Log entry, crystals that contain selenium: mean nearest-neighbour distance, bulk modulus and shear modulus

For this entry we calculated the mean nearest-neighbour distance, bulk modulus and shear modulus of 9 crystals that contain selenium, using r2SCAN+D3(BJ)-ATM as implemented in the unnamed plane-wave code. Unlike the other columns, the mean atomic mass is simply worked out from the formula.

```json
[
  {"crystal": "RuSe2 (P6_3/mmc)", "mean nearest-neighbour distance (Å)": 2.4882, "bulk modulus (GPa)": 49.7, "mean atomic mass (u)": 86, "shear modulus (GPa)": 20},
  {"crystal": "GaSe (P6_3/mmc)", "mean nearest-neighbour distance (Å)": 2.4447, "bulk modulus (GPa)": 30.0, "mean atomic mass (u)": 74, "shear modulus (GPa)": 19},
  {"crystal": "In2SeS (P3m1)", "mean nearest-neighbour distance (Å)": 2.5838, "bulk modulus (GPa)": 27.2, "mean atomic mass (u)": 85, "shear modulus (GPa)": 15},
  {"crystal": "InSe (P-6m2)", "mean nearest-neighbour distance (Å)": 2.6452, "bulk modulus (GPa)": 25.7, "mean atomic mass (u)": 97, "shear modulus (GPa)": 14},
  {"crystal": "Mg2SeS (P-4m2)", "mean nearest-neighbour distance (Å)": 2.4817, "bulk modulus (GPa)": 56.1, "mean atomic mass (u)": 40, "shear modulus (GPa)": 19},
  {"crystal": "WMoSe2S2 (P-6m2)", "mean nearest-neighbour distance (Å)": 2.4662, "bulk modulus (GPa)": 52.4, "mean atomic mass (u)": 84, "shear modulus (GPa)": 37},
  {"crystal": "BaAg2GeSe4 (I222)", "mean nearest-neighbour distance (Å)": 2.5465, "bulk modulus (GPa)": 39.5, "mean atomic mass (u)": 93, "shear modulus (GPa)": 16},
  {"crystal": "RuSe2 (CdI2 type)", "mean nearest-neighbour distance (Å)": 2.4801, "bulk modulus (GPa)": 62.3, "mean atomic mass (u)": 86, "shear modulus (GPa)": 19},
  {"crystal": "RuSe2 (Pa-3)", "mean nearest-neighbour distance (Å)": 2.4718, "bulk modulus (GPa)": 154.1, "mean atomic mass (u)": 86, "shear modulus (GPa)": 106}
]
```

No crystal in the table has a bulk modulus above that of RuSe2 (Pa-3) (154.1 GPa) or below that of InSe (25.7 GPa). The shear modulus and the bulk modulus mostly rise together here, with a few crystals out of step.

An exception to watch for is RuSe2 (P6_3/mmc). Its shear modulus of 20 GPa is above the 19 GPa of Mg2SeS, and still its bulk modulus (49.7 GPa) is lower than that of Mg2SeS (56.1 GPa). WMoSe2S2 and RuSe2 (CdI2 type) are another exception: WMoSe2S2 has the higher shear modulus (37 GPa against 19 GPa), yet its bulk modulus is lower (52.4 GPa against 62.3 GPa). The mean bulk modulus is 88.7 GPa among the 3 crystals that contain ruthenium and 38.5 GPa among the rest.